This table gives the density, formation energy and lattice parameter a of 9 crystals of space group P3m1 that contain bromine. The values are results of calculations with LDA in SIESTA. The column for mean atomic mass is taken from the formula alone, not from the calculations.

| crystal | density (g/cm³) | mean atomic mass (u) | formation energy (eV/atom) | a (Å) |
|---|---|---|---|---|
| Cu2AuBr3 | 7.0 | 94.0 | -0.3249 | 3.8258 |
| TaBrN | 9.3 | 91.6 | -0.9408 | 3.2230 |
| Ta3NbBr4N4 | 8.5 | 84.3 | -0.9319 | 3.2386 |
| Cu5AuBr6 | 6.2 | 82.8 | -0.3263 | 3.9036 |
| Cu2SbBr | 6.0 | 82.2 | 0.0291 | 3.9551 |
| TaNbBr2N2 | 7.7 | 76.9 | -0.9824 | 3.2471 |
| Be2BiBr | 5.8 | 76.7 | 0.2950 | 4.0047 |
| TaNb3Br4N4 | 7.0 | 69.6 | -0.9851 | 3.2527 |
| Li3Ag3H5Br | 5.4 | 35.8 | -0.2557 | 3.0940 |

The density and the formation energy tend to move in opposite directions. Where the density is higher, the formation energy is mostly lower. Ta3NbBr4N4 is an exception. Its density is higher than that of TaNb3Br4N4 (8.5 g/cm³ against 7.0 g/cm³). Yet its formation energy, -0.9319 eV/atom, is higher than that of TaNb3Br4N4, -0.9851 eV/atom.